## Calculated maximum shift of a host atom and defect formation energy for nitrogen interstitials in crystals that contain nitrogen

Calculations with LDA in VASP 6.6.1 supplied the maximum shift of a host atom and defect formation energy shown for the 9 nitrogen interstitials in crystals that contain nitrogen in this table.

| crystal | crystal structure | defect | max. shift of a host atom (Å) | defect formation energy (eV) |
|---|---|---|---|---|
| SiGeN2O | Cc | N interstitial, cell of 31 atoms | 1.5 | 3.33 |
| Mg2SiSnN4 | I-4 | N interstitial, cell of 33 atoms | 0.8 | 3.13 |
| TaNb3N4 | Pmm2 | N interstitial, cell of 33 atoms | 0.7 | 4.02 |
| YAl2In2N5 | R3m | N interstitial, cell of 41 atoms | 0.7 | 1.32 |
| ScN | rock salt | N interstitial, cell of 33 atoms | 0.6 | 3.60 |
| WMo3N4 | P-6m2 | N interstitial, cell of 33 atoms | 0.5 | 2.67 |
| Si3Ge3N8 | P-6 | N interstitial, cell of 29 atoms | 0.5 | 4.44 |
| HfN | rock salt | N interstitial, cell of 33 atoms | 0.3 | 7.26 |
| Ta6CN2 | P312 | N interstitial, cell of 28 atoms | 0.1 | −1.08 |

Of the crystals in the table, the N interstitial in SiGeN2O has the largest maximum shift of a host atom, at 1.5 Å, and the N interstitial in Ta6CN2 has the smallest, at 0.1 Å. Across these crystals, knowing the defect formation energy says little about the maximum shift of a host atom. Separating out the 3 crystals that contain silicon gives a mean maximum shift of a host atom of 0.9 Å for that group and 0.5 Å for the remainder. The defect energies are for neutral defects, where atoms are exchanged with the pure elements.